For 9 nitrogen vacancies, the defect formation energy and outward shift of the neighbours were calculated with r2SCAN, using the unnamed plane-wave code. The results are gathered in the table below.

```
crystal	crystal structure	defect	defect formation energy (eV)	mean outward shift of neighbours (Å)
YScInN3	I4mm	N vacancy (next to 1 In, 4 Sc and 1 Y), cell of 29 atoms	3.011	0.06
Ta4Nb4CN3	P3m1	N vacancy (site 1 of 3), cell of 47 atoms	3.005	-0.01
NaCNO	R3m	N vacancy, cell of 51 atoms	3.583	-0.37
AlIn5Sb4N2	Pm	N vacancy (site 1 of 2), cell of 23 atoms	0.143	-0.09
Nb2W2CN3	Pm	N vacancy (site 3 of 3), cell of 23 atoms	3.299	0.00
ZrHf2Ti2N5	C2/m	N vacancy (next to 2 Hf, 2 Ti and 2 Zr), cell of 29 atoms	3.424	0.03
HfMoN2	P-6m2	N vacancy, cell of 35 atoms	0.837	-0.01
Hf2Ti5N7	C2/m	N vacancy (site 4 of 4), cell of 27 atoms	3.349	0.07
Al2Ga4PN5	P3m1	N vacancy (site 3 of 5), cell of 35 atoms	3.531	-0.16
```

Among the crystals in the table, the N vacancy in Hf2Ti5N7 has the largest outward shift of the neighbours (0.07 Å), and the N vacancy in NaCNO has the smallest outward shift of the neighbours (-0.37 Å). For these crystals the outward shift of the neighbours does not follow the defect formation energy in any clear way. The N vacancy in NaCNO and the N vacancy in Al2Ga4PN5 have nearly the same defect formation energy (3.583 eV and 3.531 eV), but clearly different outward shifts of the neighbours: -0.37 Å and -0.16 Å. If we take the 3 crystals that contain hafnium, their mean outward shift of the neighbours is 0.03 Å. For the remaining crystals it is -0.10 Å.